Work function and density of states near the Fermi level of films that contain tellurium

For 16 films that contain tellurium, the table gives the work function and density of states near the Fermi level that r2SCAN calculations in the unnamed plane-wave code yield.

| crystal | crystal structure | film | work function (eV) | DOS within 0.2 eV of the Fermi level (states/eV per atom) |
|---|---|---|---|---|
| Cu2GeTe3(010) | Imm2 | 12.6 Å | 4.668 | 0.151 |
| Zn2InTe3(001) | – | 9 Å, Zn at the surface | 4.370 | 0.313 |
| Cd4TeS3(11-20) | R-3m | 5.8 Å | 5.012 | 0.352 |
| InCd2Te3(001) | – | 9 Å, Cd at the surface | 4.434 | 0.366 |
| Sb3Te2(11-20) | R-3m | 10.5 Å | 4.792 | 0.382 |
| InTe(001) | – | 9 Å, In at the surface | 4.631 | 0.407 |
| Pd3Te4S2(10-10) | – | 11 Å, S at the surface | 5.396 | 0.420 |
| Pd4As4TeSe3(110) | – | 9 Å, Te at the surface | 4.809 | 0.449 |
| GeSb2Te4(10-11) | R-3m | 3.8 Å | 4.985 | 0.454 |
| In2TeSe(110) | P4/mmm | 15.3 Å | 4.319 | 0.465 |
| BaMo3Te3(0001) | P6_3/m | 11.4 Å | 3.275 | 0.485 |
| Ag4TeSe5(110) | I4/m | 12.3 Å | 4.959 | 0.488 |
| RhTe2(11-20) | CdI2 type | 9.8 Å | 5.070 | 0.605 |
| Ti3TeS2(10-10) | – | 8 Å, Te at the surface | 4.016 | 0.626 |
| ScTe(11-20) | NiAs type | 6.1 Å | 3.311 | 0.698 |
| Ni3Te2(001) | P2_1/m | 15.2 Å | 4.701 | 0.755 |

- In this table, the density of states near the Fermi level and the work function show no clear relation.
- Of all entries, Ni3Te2(001) has the highest density of states near the Fermi level, at 0.755 states/eV per atom, and Cu2GeTe3(010) the lowest density of states near the Fermi level, at 0.151 states/eV per atom.
- A similar density of states near the Fermi level, 0.485 states/eV per atom for BaMo3Te3(0001) and 0.488 states/eV per atom for Ag4TeSe5(110), does not bring a similar work function. The values are 3.275 eV and 4.959 eV.